Computed values: maximum zone-centre phonon frequency without LO shift and Poisson's ratio of crystals of three elements

The table lists 9 crystals of three elements with their maximum zone-centre phonon frequency without LO shift and Poisson's ratio. All values were calculated with PET-OMat-S in UPET 0.3.1.

| crystal | structure | max. phonon at Γ, no LO shift (cm⁻¹) | Poisson's ratio |
|---|---|---|---|
| NbVN2 | Pmm2 | 654.46 | 0.2198 |
| Lu2NiSi3 | P-6m2 | 448.16 | 0.3022 |
| Ni7IrSi4 | P-3m1 | 395.25 | 0.3635 |
| TiCo8W3 | P3m1 | 390.54 | 0.2977 |
| TiAl2Cu | R3m | 334.14 | 0.3338 |
| Pd2SiGe | P4mm | 286.69 | 0.3645 |
| MnFePt2 | Pmmm | 236.42 | 0.2981 |
| Ni2AuPd | I-4m2 | 215.85 | 0.4107 |
| YZnCu | Imm2 | 193.56 | 0.3711 |

On the whole, a crystal with a higher maximum zone-centre phonon frequency without LO shift has a lower Poisson's ratio. This is a tendency, not a law. Compare Ni7IrSi4 and MnFePt2. Ni7IrSi4 has the higher maximum zone-centre phonon frequency without LO shift, 395.25 cm⁻¹ against 236.42 cm⁻¹. But its Poisson's ratio, 0.3635, is higher than the 0.2981 of MnFePt2. The same happens with Lu2NiSi3 and TiCo8W3. Of the two, Lu2NiSi3 has the higher maximum zone-centre phonon frequency without LO shift: 448.16 cm⁻¹ as against 390.54 cm⁻¹. But the Poisson's ratio of Lu2NiSi3 is higher than that of TiCo8W3, at 0.3022 as against 0.2977. The maximum zone-centre phonon frequency without LO shift ranges from 193.56 cm⁻¹ for YZnCu to 654.46 cm⁻¹ for NbVN2.